Below are surface energy, band gap and density of states near the Fermi level of 12 films that contain oxygen, all computed with PBEsol in Quantum ESPRESSO 7.5.

| crystal | crystal structure | film | surface energy (J/m²) | band gap (eV) | DOS within 0.2 eV of the Fermi level (states/eV per atom) |
|---|---|---|---|---|---|
| Ag2GeO3(100) | Pmmn | 4.6 Å | 0.78 | 0.00 | 0.46 |
| NaNiO2(100) | C2/m | 10.0 Å | 0.95 | 0.00 | 0.27 |
| WSnO4(100) | Cmmm | 10.2 Å | 1.12 | 0.00 | 0.40 |
| HfTi2N2O(110) | I4mm | 8.7 Å | 1.33 | 0.00 | 0.51 |
| Fe2O3(0001) | R-3c | 8.8 Å | 1.47 | 0.00 | 0.77 |
| TiIrO4(010) | P2_1/c | 9.7 Å | 1.49 | 0.00 | 0.37 |
| CoNiO2(11-20) | R-3m | 5.6 Å | 1.54 | 0.00 | 0.82 |
| AuO2(001) | I4_1/amd | 4.7 Å | 1.54 | 0.00 | 1.75 |
| IrO2(110) | rutile | 6.3 Å | 1.66 | 0.00 | 0.64 |
| TcO2(010) | P2_1/c | 9.5 Å | 1.81 | 0.00 | 0.54 |
| TiO(11-20) | WC type | 4.2 Å | 2.41 | 0.00 | 1.16 |
| NbO(110) | Pm-3m | 3.9 Å | 2.93 | 0.00 | 0.82 |

As surface energy rises, density of states near the Fermi level mostly rises too. Against this tendency, the surface energy of TcO2(010) exceeds that of CoNiO2(11-20) (1.81 J/m² against 1.54 J/m²), while its density of states near the Fermi level is lower: 0.54 states/eV per atom against 0.82 states/eV per atom. Surface energy ranges from 0.78 J/m² for Ag2GeO3(100) to 2.93 J/m² for NbO(110).